Calculated minimum direct gap and Poisson's ratio for crystals that contain cadmium

This table holds minimum direct gap and Poisson's ratio for 10 crystals that contain cadmium. The values come from r2SCAN+D3(BJ) calculations run in the unnamed code.

```
crystal,structure,minimum direct gap (eV),Poisson's ratio
Na6CdBr8,Fm-3m,3.980,0.2468
Na6CdI8,Fm-3m,2.976,0.2486
TiCd2SiO6,Fm-3m,1.307,0.2918
CdI2,P4_2/nmc,2.630,0.3104
Sc3ZnGaCdO8,R3m,3.332,0.3307
ZnGaIn3CdO8,R3m,1.855,0.3424
CdTe,wurtzite,1.271,0.3564
Cd3TeS2,I-4m2,1.033,0.3746
CdSe,wurtzite,1.143,0.3772
CdS,wurtzite,1.670,0.3809
```

No crystal here exceeds the Poisson's ratio of CdS, which is 0.3809, and none falls below that of Na6CdBr8, which is 0.2468. In most pairs, the crystal with the higher Poisson's ratio has the smaller minimum direct gap. Sc3ZnGaCdO8 and TiCd2SiO6 go against this. The Poisson's ratio is 0.3307 for Sc3ZnGaCdO8 and 0.2918 for TiCd2SiO6, while the minimum direct gap is 3.332 eV for Sc3ZnGaCdO8 and 1.307 eV for TiCd2SiO6, so Sc3ZnGaCdO8 has the larger minimum direct gap despite its higher Poisson's ratio. CdS and CdTe also go against the tendency. The Poisson's ratio of CdS is higher, at 0.3809 compared with 0.3564 for CdTe, but its minimum direct gap is larger, with 1.670 eV against 1.271 eV. Not all of the crystals listed here are necessarily possible to make, and calculations of this kind cannot tell. Some exist only on paper.